Crystals that contain arsenic: density and band gap

For 14 crystals that contain arsenic, the density and band gap were calculated with PBEsol+D3 in GPAW 26.7.0, and the results are collected below. Unlike the other columns, the mean atomic mass is not calculated but taken from the chemical formula.

| crystal | structure | density (g/cm³) | mean atomic mass (u) | band gap (eV) |
|---|---|---|---|---|
| ZnAlAsSe | R3m | 4.6 | 62 | 1.443 |
| Na3AsS4 | I-43m | 2.7 | 34 | 1.320 |
| AlAs | zinc blende | 3.7 | 51 | 1.313 |
| GaAlAs2 | Pmn2_1 | 4.5 | 62 | 1.227 |
| LiMgAs | half-Heusler | 3.1 | 35 | 1.225 |
| Al3AsP2 | P3m1 | 2.9 | 36 | 1.189 |
| Ga2AsP | P-4m2 | 4.8 | 61 | 1.084 |
| Ga3As2P | I-4m2 | 4.9 | 65 | 0.896 |
| GaIn2AsP2 | Imm2 | 5.0 | 73 | 0.611 |
| GaInAsP | I2_12_12_1 | 5.1 | 73 | 0.488 |
| AlIn2As3 | I-4m2 | 5.2 | 80 | 0.398 |
| Ga2AsP | C2/m | 4.7 | 61 | 0.377 |
| GaInAs2 | P-4m2 | 5.5 | 84 | 0.000 |
| GaAs | rock salt | 6.5 | 72 | 0.000 |

The density and the mean atomic mass largely go together: a higher density usually comes with a higher mean atomic mass. One exception is Ga2AsP (P-4m2), which has a higher density than ZnAlAsSe (4.8 g/cm³ against 4.6 g/cm³) but a lower mean atomic mass (61 u against 62 u). Ga2AsP (C2/m) and GaAlAs2 likewise break the trend: Ga2AsP (C2/m) has the higher density (4.7 g/cm³ against 4.5 g/cm³), yet its mean atomic mass of 61 u is lower than the 62 u found for GaAlAs2. Although the atoms of GaAlAs2 are heavier, it is the less dense of the two, because they take up more room: 22.63 Å³ per atom against 21.56 Å³ for Ga2AsP (C2/m). Since density is the mean atomic mass divided by the volume per atom, the larger volume outweighs the heavier mass. At 6.5 g/cm³, the density of GaAs is the highest in the table. At the other end stands Na3AsS4, whose density of 2.7 g/cm³ is the lowest. Among the crystals, 8 contain gallium. Their density averages 5.1 g/cm³, while that of the others averages 3.7 g/cm³.

These results say nothing about whether every crystal listed can be synthesised, and some are known only as computed structures.